### Computed Poisson's ratio, elastic constant C44, elastic constant C33 and elastic constant C12 across crystals of two elements

Calculations with PBEsol, carried out in VASP 6.6.1, give the Poisson's ratio, elastic constant C44, elastic constant C33 and elastic constant C12 of the 14 crystals of two elements listed below.

\begin{tabular}{lrrrrr}
\hline
crystal & structure & Poisson's ratio & C44 (GPa) & C33 (GPa) & C12 (GPa) \\
\hline
AuCl & I4\_1/amd & 0.417 & 1.56 & 39.39 & 11 \\
Ga2Se3 & R-3c & 0.381 & 11.16 & 118.67 & 70 \\
TaPd & P4/nmm & 0.361 & 122.40 & 312.05 & 241 \\
Pd8Mo & I4/mmm & 0.339 & 110.54 & 283.88 & 127 \\
Rb3As & P6\_3/mmc & 0.320 & 4.08 & 27.58 & 12 \\
Cr2Tl & I4/mmm & 0.315 & 83.37 & 182.13 & 105 \\
NaC & I4\_1/acd & 0.283 & 12.78 & 56.39 & 27 \\
SrTe2 & I4/mcm & 0.259 & 21.82 & 53.03 & 40 \\
HgP2 & P6\_3/mmc & 0.257 & 5.89 & 24.17 & 24 \\
Ta2Be & I4/mcm & 0.256 & 144.04 & 273.63 & 127 \\
SrGe2 & CdI2 type & 0.256 & 40.42 & 68.22 & 36 \\
MoN2 & P6\_3/mmc & 0.243 & 224.95 & 995.55 & 189 \\
GeS & R3m & 0.205 & 55.40 & 58.19 & 29 \\
In2Co & I4/mcm & 0.171 & 44.03 & 82.59 & 64 \\
\hline
\end{tabular}

In most cases, a crystal with a higher elastic constant C12 also has a higher elastic constant C44. Against this trend, Ga2Se3 has a higher elastic constant C12 than GeS (70 GPa and 29 GPa), but an elastic constant C44 that is lower, 11.16 GPa as opposed to 55.40 GPa. MoN2 has the highest elastic constant C44 in the table, 224.95 GPa, and AuCl the lowest elastic constant C44, 1.56 GPa.